**Volume per atom and density of states near the Fermi level in elemental crystals from calculations**

This table lists the volume per atom and density of states near the Fermi level of 10 elemental crystals. The values were calculated with optB88-vdW in SIESTA 5.4.2.

```
crystal       volume per atom (Å³)  DOS within 0.2 eV of the Fermi level (states/eV per atom)
Pb (hcp)                    32.587                                                       0.58
Li (hcp)                    19.772                                                       0.49
Sc (hcp)                    23.982                                                       1.97
In (I4/mmm)                 28.157                                                       0.47
Sn (diamond)                37.270                                                       0.09
Pt (Cmcm)                   15.925                                                       1.89
Zn (I-43d)                  15.538                                                       0.32
Cu (hcp)                    11.816                                                       0.31
Ir (Fd-3m)                  15.777                                                       1.84
Cu (bcc)                    11.905                                                       0.30
```

The density of states near the Fermi level ranges from 0.09 states/eV per atom for Sn to 1.97 states/eV per atom for Sc. There is no obvious pattern linking the volume per atom to the density of states near the Fermi level in these data. The volume per atom of Zn (15.538 Å³) is almost equal to that of Ir (15.777 Å³). Yet the density of states near the Fermi level differs clearly, with 0.32 states/eV per atom for Zn and 1.84 states/eV per atom for Ir.